Calculated density, maximum zone-centre phonon frequency without LO shift and minimum optical phonon frequency for 9 crystals that contain carbon (PET-MAD-S 1.6, UPET 0.3.1).

```json
[
  {"crystal": "BAsC2 (Pmm2)", "density (g/cm³)": 5.0, "max. phonon at Γ, no LO shift (cm⁻¹)": 985, "min. optical phonon at Γ (cm⁻¹)": 359.94},
  {"crystal": "HfSiC2 (Pm)", "density (g/cm³)": 7.7, "max. phonon at Γ, no LO shift (cm⁻¹)": 900, "min. optical phonon at Γ (cm⁻¹)": 53.05},
  {"crystal": "CdGeCS (Pmm2)", "density (g/cm³)": 5.3, "max. phonon at Γ, no LO shift (cm⁻¹)": 709, "min. optical phonon at Γ (cm⁻¹)": 95.59},
  {"crystal": "ScTaC2 (P6_3/mmc)", "density (g/cm³)": 8.8, "max. phonon at Γ, no LO shift (cm⁻¹)": 659, "min. optical phonon at Γ (cm⁻¹)": 93.99},
  {"crystal": "Hf2Mo2CN3 (R-3m)", "density (g/cm³)": 11.2, "max. phonon at Γ, no LO shift (cm⁻¹)": 626, "min. optical phonon at Γ (cm⁻¹)": 87.17},
  {"crystal": "HfNb2C (P6_3/mmc)", "density (g/cm³)": 9.7, "max. phonon at Γ, no LO shift (cm⁻¹)": 592, "min. optical phonon at Γ (cm⁻¹)": 36.50},
  {"crystal": "TiNb2C3 (P-3m1)", "density (g/cm³)": 6.8, "max. phonon at Γ, no LO shift (cm⁻¹)": 585, "min. optical phonon at Γ (cm⁻¹)": 121.67},
  {"crystal": "Hf2SnC (P6_3/mmc)", "density (g/cm³)": 11.7, "max. phonon at Γ, no LO shift (cm⁻¹)": 570, "min. optical phonon at Γ (cm⁻¹)": 53.49},
  {"crystal": "Tl4C3 (R-3m)", "density (g/cm³)": 10.4, "max. phonon at Γ, no LO shift (cm⁻¹)": 460, "min. optical phonon at Γ (cm⁻¹)": 27.29}
]
```

- On the whole, crystals with a higher maximum zone-centre phonon frequency without LO shift have a lower density, though not without exception.
- Against the trend, ScTaC2 has a density of 8.8 g/cm³, higher than the 6.8 g/cm³ of TiNb2C3, even though its maximum zone-centre phonon frequency without LO shift of 659 cm⁻¹ is higher than the 585 cm⁻¹ of TiNb2C3.
- The 4 crystals that contain hafnium have a mean density of 10.1 g/cm³, the others one of 7.3 g/cm³.
- The highest density in the table is that of Hf2SnC (11.7 g/cm³), the lowest that of BAsC2 (5.0 g/cm³).